Calculations with r2SCAN+D3(BJ)-ATM in the unnamed plane-wave code gave the change in volume per atom and maximum atomic spin moment for 9 point defects in crystals that contain sulfur, which are tabulated below.

```json
[
  {"crystal": "Mg2AlAgS4", "crystal structure": "I-42m", "defect": "Na-doped, cell of 40 atoms", "change in volume (%)": 1.0, "max. spin moment of an atom (μB)": 0.066},
  {"crystal": "CsCSN", "crystal structure": "Pnma", "defect": "25% Sb", "change in volume (%)": 6.0, "max. spin moment of an atom (μB)": 0.104},
  {"crystal": "MgCu2SiS4", "crystal structure": "Pmn2_1", "defect": "Sb-doped, cell of 32 atoms", "change in volume (%)": 3.2, "max. spin moment of an atom (μB)": 0.177},
  {"crystal": "CuInS2", "crystal structure": "I-42d", "defect": "Nb-doped, cell of 32 atoms", "change in volume (%)": -0.6, "max. spin moment of an atom (μB)": 1.213},
  {"crystal": "CdCu2GeS4", "crystal structure": "Pmn2_1", "defect": "Br-doped, cell of 32 atoms", "change in volume (%)": 2.4, "max. spin moment of an atom (μB)": 0.206},
  {"crystal": "ZrTiS4", "crystal structure": "P-3m1", "defect": "V-doped, cell of 24 atoms", "change in volume (%)": -1.0, "max. spin moment of an atom (μB)": 1.129},
  {"crystal": "Cu2AgPS4", "crystal structure": "Pmn2_1", "defect": "Br-doped, cell of 32 atoms", "change in volume (%)": 2.8, "max. spin moment of an atom (μB)": 0.191},
  {"crystal": "ZnS", "crystal structure": "P6_3mc", "defect": "V-doped, cell of 48 atoms", "change in volume (%)": 0.4, "max. spin moment of an atom (μB)": 2.376},
  {"crystal": "Ta3S5", "crystal structure": "P1", "defect": "10% Cl", "change in volume (%)": 1.6, "max. spin moment of an atom (μB)": 0.547}
]
```

Of the crystals listed, CsCSN with 25% Sb had the largest change in volume per atom (6.0 %) and V-doped ZrTiS4 the smallest (-1.0 %). In general, a larger change in volume per atom went together with a smaller maximum atomic spin moment, although not in every case. One deviation concerned Br-doped Cu2AgPS4 and Na-doped Mg2AlAgS4. Although Br-doped Cu2AgPS4 had the larger change in volume per atom, with 2.8 % against 1.0 %, its maximum atomic spin moment (0.191 μB) was larger than that of Na-doped Mg2AlAgS4 (0.066 μB).